### Crystals that contain tellurium: band gaps

We calculated the band gaps of 9 crystals that contain tellurium. The method was WC, and the program was Quantum ESPRESSO 7.5. Before these calculations, all structures had been relaxed with r2SCAN. The mean atomic mass is not a calculated result. It follows directly from the chemical formula.

```
crystal        structure  band gap (eV)  mean atomic mass (u)
Zn3Hg3Te5Se         P3m1          0.000                   126
Hg7Te5S2              Cm          0.000                   150
CdTe         zinc blende          0.546                   120
Zn5Te4Se           I-4m2          0.996                    92
Mg5ZnTe6           P-31m          0.000                    79
SnPb4TeS4            R3m          0.225                   120
GeBi2Te2S2            Cm          0.259                   116
ZnPbTeS           P4/mmm          0.000                   108
Cd5Te4Se           I-4m2          0.439                   115
```

Band gap and mean atomic mass show no clear relation in this table.